# Notes on outward shift of the neighbours and maximum shift of a host atom of molybdenum vacancies

I ran PBE calculations in GPAW 26.7.0 for 13 molybdenum vacancies and collected their outward shift of the neighbours and maximum shift of a host atom in the table below.

```json
[
  {"crystal": "Rh3Mo", "crystal structure": "P6_3/mmc", "defect": "Mo vacancy, cell of 23 atoms", "mean outward shift of neighbours (Å)": 0.001, "max. shift of a host atom (Å)": 0.04},
  {"crystal": "WMo3C4", "crystal structure": "Pmm2", "defect": "Mo vacancy (site 1 of 2), cell of 31 atoms", "mean outward shift of neighbours (Å)": 0.106, "max. shift of a host atom (Å)": 0.11},
  {"crystal": "MoSi2", "crystal structure": "P6_222", "defect": "Mo vacancy, cell of 26 atoms", "mean outward shift of neighbours (Å)": -0.054, "max. shift of a host atom (Å)": 0.12},
  {"crystal": "MoS2", "crystal structure": "–", "defect": "Mo vacancy, sheet, cell of 35 atoms", "mean outward shift of neighbours (Å)": 0.070, "max. shift of a host atom (Å)": 0.08},
  {"crystal": "MoSi3C4", "crystal structure": "P3m1", "defect": "Mo vacancy, cell of 31 atoms", "mean outward shift of neighbours (Å)": 0.134, "max. shift of a host atom (Å)": 0.15},
  {"crystal": "W2MoSi6", "crystal structure": "C222", "defect": "Mo vacancy, cell of 35 atoms", "mean outward shift of neighbours (Å)": -0.076, "max. shift of a host atom (Å)": 0.12},
  {"crystal": "MoTe2", "crystal structure": "–", "defect": "Mo vacancy, sheet, cell of 35 atoms", "mean outward shift of neighbours (Å)": -0.106, "max. shift of a host atom (Å)": 0.11},
  {"crystal": "HfMoC", "crystal structure": "Pnma", "defect": "Mo vacancy, cell of 23 atoms", "mean outward shift of neighbours (Å)": 0.101, "max. shift of a host atom (Å)": 0.43},
  {"crystal": "NbAlMoC", "crystal structure": "P-6m2", "defect": "Mo vacancy, cell of 31 atoms", "mean outward shift of neighbours (Å)": -0.052, "max. shift of a host atom (Å)": 0.08},
  {"crystal": "MoGe2", "crystal structure": "Pnma", "defect": "Mo vacancy, cell of 23 atoms", "mean outward shift of neighbours (Å)": -0.026, "max. shift of a host atom (Å)": 0.28},
  {"crystal": "NbRu6Mo", "crystal structure": "P4/mmm", "defect": "Mo vacancy, +2% biaxial strain in the (001) plane, cell of 31 atoms", "mean outward shift of neighbours (Å)": -0.030, "max. shift of a host atom (Å)": 0.05},
  {"crystal": "ZrMo2", "crystal structure": "cubic Laves", "defect": "Mo vacancy, cell of 23 atoms", "mean outward shift of neighbours (Å)": -0.105, "max. shift of a host atom (Å)": 0.11},
  {"crystal": "MoB4", "crystal structure": "Immm", "defect": "Mo vacancy, cell of 24 atoms", "mean outward shift of neighbours (Å)": -0.055, "max. shift of a host atom (Å)": 0.09}
]
```

Of all entries, the Mo vacancy in HfMoC comes out with the largest maximum shift of a host atom (0.43 Å). The smallest maximum shift of a host atom is that of the Mo vacancy in Rh3Mo, at 0.04 Å. In this set, knowing the outward shift of the neighbours of a crystal tells me little about its maximum shift of a host atom.